Each of the 7 selenium-doped crystals that contain sulfur below is given with its change in volume per atom and distance to the site's neighbours. These were calculated with PBEsol in VASP 6.6.1.

```
crystal  crystal structure                      defect  change in volume (%)  mean distance to neighbours (Å)
CdHgS2              P6_3mc  Se-doped, cell of 32 atoms                 0.848                            2.620
CuInS2               I-42d  Se-doped, cell of 32 atoms                 0.946                            2.501
TlNi2S2             I4/mmm  Se-doped, cell of 25 atoms                 1.014                            2.377
MgIn2S4           I4_1/amd  Se-doped, cell of 28 atoms                 0.921                            2.666
KS                   P-62m  Se-doped, cell of 36 atoms                 0.723                            2.280
KCu4S3              P4/mmm  Se-doped, cell of 32 atoms                 0.977                            2.411
GaInS3                 R32  Se-doped, cell of 30 atoms                 0.904                            2.648
```

In this table, the change in volume per atom does not clearly track the distance to the site's neighbours. At 1.014 %, the change in volume per atom of Se-doped TlNi2S2 is the largest here. The change in volume per atom of Se-doped KS, 0.723 %, is the smallest.